**Ionisation energy, electron affinity and band gap in a set of films that contain fluorine**

What follows is a table of 10 films that contain fluorine with their ionisation energy, electron affinity and band gap. None of the values is measured. All were calculated at the HSEsol level using VASP. The crystal structures were relaxed beforehand with PBEsol.

| crystal | crystal structure | film | ionisation energy (eV) | electron affinity (eV) | band gap (eV) |
|---|---|---|---|---|---|
| CaF2(010) | Pnma | 7.1 Å | 9.53 | 1.07 | 8.5 |
| SrF2(111) | fluorite | 10.0 Å | 9.39 | 1.09 | 8.3 |
| Ca2ClF3(010) | – | 7 Å, Cl at the surface | 9.10 | 1.63 | 7.5 |
| PbF2(001) | P2_12_12_1 | 4.0 Å | 7.48 | 1.32 | 6.2 |
| SrCdF4(11-20) | R-3m | 7.9 Å | 8.18 | 2.14 | 6.0 |
| Ca2HF3(010) | – | 7 Å, H at the surface | 6.60 | 0.94 | 5.7 |
| NaAgH2F4(010) | C2/m | 5.3 Å | 7.17 | 2.39 | 4.8 |
| SnF2(001) | P2_12_12_1 | 16.3 Å | 6.32 | 2.07 | 4.3 |
| SrZnAsF(100) | – | 8 Å, As at the surface | 4.06 | 2.33 | 1.7 |
| Sr2Zn2BiAsF2(100) | – | 8 Å, Bi at the surface | 3.13 | 2.45 | 0.7 |

- The band gap spans from 0.7 eV for Sr2Zn2BiAsF2(100) up to 8.5 eV for CaF2(010).
- On the whole, crystals with a higher ionisation energy also have a larger band gap, though the pattern is not without exceptions.
- The tendency does not always hold. For SrCdF4(11-20) the ionisation energy is 8.18 eV, for PbF2(001) it is 7.48 eV. The band gap of SrCdF4(11-20) is 6.0 eV, which is smaller than the 6.2 eV of PbF2(001).